## Point defects in crystals that contain titanium: outward shift of the neighbours, maximum shift of a host atom and defect formation energy

Below are outward shift of the neighbours, maximum shift of a host atom and defect formation energy of 17 point defects in crystals that contain titanium. All values were calculated with SevenNet-l3i5 in SevenNet.

| crystal | crystal structure | defect | mean outward shift of neighbours (Å) | max. shift of a host atom (Å) | defect formation energy (eV) |
|---|---|---|---|---|---|
| ZrTi3O8 | Cmmm | Ti vacancy (site 2 of 2), cell of 23 atoms | 0.132 | 0.15 | 14.36 |
| BaSrTi2O6 | Cm | Ti vacancy (site 1 of 2), cell of 29 atoms | 0.157 | 0.28 | 13.91 |
| BaTiO3 | P4mm | Ba vacancy, cell of 29 atoms | 0.040 | 0.10 | 8.46 |
| SrTiO3 | cubic perovskite | Sr vacancy, cell of 39 atoms | 0.080 | 0.08 | 8.15 |
| Sr3Ti2O7 | I4/mmm | O vacancy (site 3 of 3), cell of 23 atoms | 0.173 | 0.17 | 5.86 |
| TiO2 | I4_1/amd | Ti vacancy, cell of 29 atoms | 0.143 | 0.22 | 5.52 |
| HfTi2GeO8 | C222 | O vacancy (next to 1 Hf and 2 Ti), cell of 35 atoms | 0.092 | 0.35 | 5.19 |
| Ti3VSi2C2 | P3m1 | Ti vacancy (site 2 of 3), cell of 31 atoms | 0.064 | 0.15 | 4.33 |
| Ti3TlN | Pm-3m | N vacancy, cell of 34 atoms | 0.001 | 0.02 | 3.46 |
| ZrTi4N5 | I4/m | N vacancy (next to 5 Ti and 1 Zr), cell of 29 atoms | 0.051 | 0.09 | 2.98 |
| Hf3TiN4 | Pm-3m | N vacancy (next to 4 Hf and 2 Ti), cell of 31 atoms | -0.017 | 0.05 | 2.84 |
| Ti6AlSiC4 | P-6m2 | C vacancy (site 2 of 2), cell of 47 atoms | 0.099 | 0.10 | 1.88 |
| TiAlIrRu | Cmm2 | Ir-on-Ti antisite, +3.6% biaxial strain in the (110) plane, cell of 32 atoms | -0.009 | 0.07 | 1.66 |
| TiH2 | fluorite | H vacancy, cell of 47 atoms | -0.029 | 0.03 | -0.03 |
| MgTiO3 | – | Ti-on-Mg antisite, sheet, cell of 30 atoms | -0.191 | 0.19 | -0.24 |
| Ti3CN2 | Immm | N-on-C antisite, cell of 30 atoms | 0.004 | 0.01 | -1.68 |
| TiMo7N8 | P3m1 | Ti-on-Mo antisite (site 1 of 3), cell of 32 atoms | -0.019 | 0.13 | -2.49 |

- A larger outward shift of the neighbours is mostly found in crystals whose defect formation energy is higher.
- The Ba vacancy in BaTiO3 does not fit this trend. Its defect formation energy is higher than that of the C vacancy in Ti6AlSiC4 (8.46 eV against 1.88 eV), yet its outward shift of the neighbours is smaller (0.040 Å against 0.099 Å).
- The defect formation energy is highest for the Ti vacancy in ZrTi3O8, at 14.36 eV, and lowest for the Ti-on-Mo antisite in TiMo7N8, at -2.49 eV.
- Split by whether they contain oxygen, the crystals give mean defect formation energy values of 7.65 eV (8 crystals) and 1.44 eV (the rest).

Defect energies are for neutral defects, with atoms exchanged with the pure elements.